Below are mean nearest-neighbour distance and energy above the bulk of 7 single layers. All values come from PET-OMat-S+D3(BJ) calculations run in UPET.

| crystal | mean nearest-neighbour distance (Å) | energy above the bulk (J/m²) |
|---|---|---|
| Bi2I5Br | 3.02 | 0.18 |
| AlClO | 2.01 | 0.23 |
| SnP2S6 | 2.09 | 0.28 |
| GaSb3Te2SeS3 | 2.67 | 0.38 |
| Bi4Sb2Te9 | 3.05 | 0.39 |
| Hg3AsSe3SI | 2.52 | 0.40 |
| WMoSe3S | 2.47 | 0.54 |

WMoSe3S has the highest energy above the bulk (0.54 J/m²), Bi2I5Br the lowest (0.18 J/m²). Knowing the mean nearest-neighbour distance of a crystal here says little about its energy above the bulk.

The mean energy above the bulk is 0.44 J/m² among the 3 crystals that contain selenium and 0.27 J/m² among the rest. Bi2I5Br (mean nearest-neighbour distance 3.02 Å, energy above the bulk 0.18 J/m²) and Bi4Sb2Te9 (mean nearest-neighbour distance 3.05 Å, energy above the bulk 0.39 J/m²) match in mean nearest-neighbour distance but not in energy above the bulk.